## Films with (100) faces: calculated density of states near the Fermi level and work function

For 10 films with (100) faces we calculated the density of states near the Fermi level and work function with PBE, using SIESTA 5.4.2, and the results are collected in the table below.

| crystal | crystal structure | film | DOS within 0.2 eV of the Fermi level (states/eV per atom) | work function (eV) |
|---|---|---|---|---|
| CoNi2Si6(100) | Immm | 3.8 Å | 0.35 | 4.43 |
| NiPdSi2(100) | Pmn2_1 | 5.1 Å | 0.38 | 4.40 |
| Ti4O5(100) | I4/m | 6.6 Å | 0.39 | 1.99 |
| NiRuGe2(100) | P2_1 | 14.3 Å | 0.47 | 4.31 |
| MnCo2B3(100) | – | 8 Å, Mn at the surface | 0.50 | 3.08 |
| Ti2SiGe3(100) | C2 | 6.4 Å | 0.69 | 4.09 |
| Fe3Co2Pd(100) | Cmmm | 8.0 Å | 0.88 | 4.39 |
| HfCoNiSi2(100) | I-4m2 | 5.5 Å | 0.99 | 4.33 |
| FeNi2(100) | I4/mmm | 3.8 Å | 1.21 | 3.96 |
| CoNi3PdPt(100) | – | 13 Å, Pd at the surface | 1.39 | 4.80 |

Within this table, the work function and the density of states near the Fermi level show no clear relation to each other. At one end of the range sits CoNi3PdPt(100), whose density of states near the Fermi level is 1.39 states/eV per atom, and at the other end sits CoNi2Si6(100), with 0.35 states/eV per atom.